The following table collects the electron–phonon coupling constant, elastic constant C12 and electron mean free path at 300 K for 18 crystals that contain carbon. Every entry comes from a calculation with r2SCAN in the unnamed code.

| crystal | structure | electron–phonon coupling λ | C12 (GPa) | electron mean free path at 300 K (nm) |
|---|---|---|---|---|
| W2MoC3 | P-6m2 | 0.17 | 240.22 | 23.29 |
| TaW2C3 | P-6m2 | 0.43 | 226.22 | 5.73 |
| Nb2VCN2 | P-6m2 | 0.26 | 200.37 | 8.31 |
| Mo2AlC | P-6m2 | 0.55 | 191.51 | 4.35 |
| WMoC | R3m | 0.49 | 184.49 | 6.56 |
| TiNbC2 | P4/mmm | 0.58 | 174.02 | 5.56 |
| HfNbC2 | P4/mmm | 0.75 | 165.14 | 5.03 |
| Mo2GeC | P-6m2 | 0.36 | 160.18 | 6.79 |
| HfTiCN | P3m1 | 0.63 | 158.21 | 4.44 |
| Ti2NbCN2 | P3m1 | 0.93 | 156.42 | 2.90 |
| ZrHfCN | P3m1 | 0.55 | 155.43 | 5.49 |
| TaVC | P3m1 | 0.19 | 154.59 | 11.38 |
| ZrAlC2 | R-3m | 0.68 | 132.84 | 4.17 |
| ZrTiC2 | P4/mmm | 0.29 | 129.30 | 12.55 |
| Ti2C | Fd-3m | 0.17 | 120.11 | 9.36 |
| TaSiC2 | P6_3mc | 0.62 | 116.22 | 4.24 |
| NbAlWC | P-6m2 | 0.41 | 89.93 | 7.07 |
| Y2C | R-3m | 0.28 | 49.36 | 4.10 |

If we sort by elastic constant C12, W2MoC3 comes out on top with 240.22 GPa and Y2C ends up last with 49.36 GPa. In this set of crystals, knowing the elastic constant C12 tells us little about the electron mean free path at 300 K. Compare Ti2NbCN2 and TaVC. Their elastic constant C12 is nearly the same (156.42 GPa and 154.59 GPa), but their electron mean free path at 300 K differs clearly: 2.90 nm against 11.38 nm.

These calculations say nothing about whether each crystal can be made, and a few exist only on paper.